### Results for crystals of space group Cm that contain nitrogen: longitudinal speed of sound and Poisson's ratio

Calculated longitudinal speed of sound and Poisson's ratio for 13 crystals of space group Cm that contain nitrogen are tabulated here. Method: PET-OMat-S, program: UPET.

| crystal | longitudinal speed of sound (km/s) | Poisson's ratio |
|---|---|---|
| Zr7HfC5N3 | 7.7 | 0.211 |
| YSc4AlN6 | 8.8 | 0.227 |
| AlGa2As2N | 5.5 | 0.242 |
| AlGaInN3 | 7.1 | 0.256 |
| Ta5VC2N4 | 6.4 | 0.260 |
| AlGa2In3N6 | 6.4 | 0.271 |
| AlGa5As2N4 | 5.9 | 0.273 |
| ScAl2Ga3N6 | 7.9 | 0.273 |
| AlB3PN3 | 10.0 | 0.275 |
| YAl3Ga2N6 | 7.7 | 0.289 |
| YGa5N6 | 6.5 | 0.293 |
| ScAlIn2N4 | 6.5 | 0.307 |
| Y3Al5N8 | 7.3 | 0.334 |

AlB3PN3 has the highest longitudinal speed of sound (10.0 km/s), AlGa2As2N the lowest (5.5 km/s). Knowing the Poisson's ratio of a crystal here says little about its longitudinal speed of sound. The Poisson's ratio of AlGa2In3N6 is 0.271, that of AlB3PN3 is 0.275, nearly the same. The longitudinal speed of sound is 6.4 km/s for AlGa2In3N6 but 10.0 km/s for AlB3PN3. The 7 crystals that contain gallium have a mean longitudinal speed of sound of 6.7 km/s. The others average 7.8 km/s.